For 9 crystals of space group P3m1 that contain arsenic, the elastic constant C11, volume per atom, maximum zone-centre phonon frequency without LO shift and Poisson's ratio were calculated with PBEsol in GPAW 26.7.0. The results are given below.

```
crystal      C11 (GPa)  volume per atom (Å³)  max. phonon at Γ, no LO shift (cm⁻¹)  Poisson's ratio
B3SbAsP          295.8                14.256                                774.46           0.1630
B3BiSbAs         226.5                17.129                                663.62           0.1804
Ga2SbAs          106.8                25.761                                253.66           0.2651
Al3Ga3SbAs5      122.3                23.909                                369.96           0.2669
Al3SbAs2         116.7                24.942                                368.52           0.2706
Al3Bi2As          87.0                28.764                                341.65           0.2830
GaInAs2          104.9                25.519                                249.04           0.2848
AlInSbAs          93.5                28.485                                295.27           0.2939
In3SbAsP          90.4                29.085                                303.28           0.3024
```

In3SbAsP shows the highest Poisson's ratio in the table (0.3024). The lowest Poisson's ratio belongs to B3SbAsP (0.1630). There is an inverse tendency: where the elastic constant C11 is higher, the Poisson's ratio is usually lower.

Compare AlInSbAs and Al3Bi2As: the elastic constant C11 is 93.5 GPa for AlInSbAs and 87.0 GPa for Al3Bi2As, so AlInSbAs has the higher elastic constant C11. Its Poisson's ratio is nevertheless higher, at 0.2939 against 0.2830. Averaged over the 3 crystals that contain indium, the Poisson's ratio is 0.2937. For the rest of the table the mean is 0.2382.